# Table of Fermi velocity, volume per atom and density of states near the Fermi level for crystals that contain mercury

The table below lists the Fermi velocity, volume per atom and density of states near the Fermi level of 6 crystals that contain mercury, calculated with AM05 in SIESTA 5.4.2. The mean atomic mass is not a result of the calculations. It follows directly from the chemical formula.

```
crystal	structure	mean Fermi velocity (×10⁵ m/s)	mean atomic mass (u)	volume per atom (Å³)	DOS within 0.2 eV of the Fermi level (states/eV per atom)
Hf2Hg	I4/mmm	3.84	186	20.6	0.76
LaHg	CsCl type	3.74	170	28.1	1.30
HgPd	P4/mmm	9.53	154	16.8	0.29
SrHg	CsCl type	6.64	144	29.0	0.55
HgS	rock salt	5.26	116	20.4	0.43
Li2HgBi	F-43m	5.58	106	22.0	0.55
```

As a rule, though not without exception, a crystal with a higher Fermi velocity has a lower density of states near the Fermi level. An exception: SrHg has a higher Fermi velocity than HgS (6.64 ×10⁵ m/s and 5.26 ×10⁵ m/s), but the density of states near the Fermi level of SrHg, 0.55 states/eV per atom, is higher than that of HgS, 0.43 states/eV per atom.